## Work function and surface energy of films with (110) faces

The table lists the work function and surface energy of 8 films with (110) faces, calculated with optB88-vdW in CP2K.

<table>
<tr><th>crystal</th><th>crystal structure</th><th>film</th><th>work function (eV)</th><th>surface energy (J/m²)</th></tr>
<tr><td>SnS2(110)</td><td>Pa-3</td><td>9.0 Å</td><td>5.570</td><td>0.092</td></tr>
<tr><td>AlNi(110)</td><td>CsCl type</td><td>12.3 Å</td><td>5.015</td><td>1.654</td></tr>
<tr><td>PtW(110)</td><td>P4/mmm</td><td>11.6 Å</td><td>4.941</td><td>2.865</td></tr>
<tr><td>TiZn(110)</td><td>CsCl type</td><td>4.4 Å</td><td>4.415</td><td>1.760</td></tr>
<tr><td>TaC(110)</td><td>rock salt</td><td>9.5 Å</td><td>4.350</td><td>3.580</td></tr>
<tr><td>In(110)</td><td>bcc</td><td>5.4 Å</td><td>4.202</td><td>0.451</td></tr>
<tr><td>NaBi(110)</td><td>P4/mmm</td><td>7.3 Å</td><td>4.077</td><td>0.474</td></tr>
<tr><td>TiMoN(110)</td><td>I4_1md</td><td>5.9 Å</td><td>3.771</td><td>2.863</td></tr>
</table>

For these crystals, knowing the surface energy says little about the work function. In this set, the work function is largest for SnS2(110) (5.570 eV) and smallest for TiMoN(110) (3.771 eV). PtW(110) and TiMoN(110) have nearly the same surface energy (2.865 J/m² and 2.863 J/m²) but clearly different work functions (4.941 eV and 3.771 eV).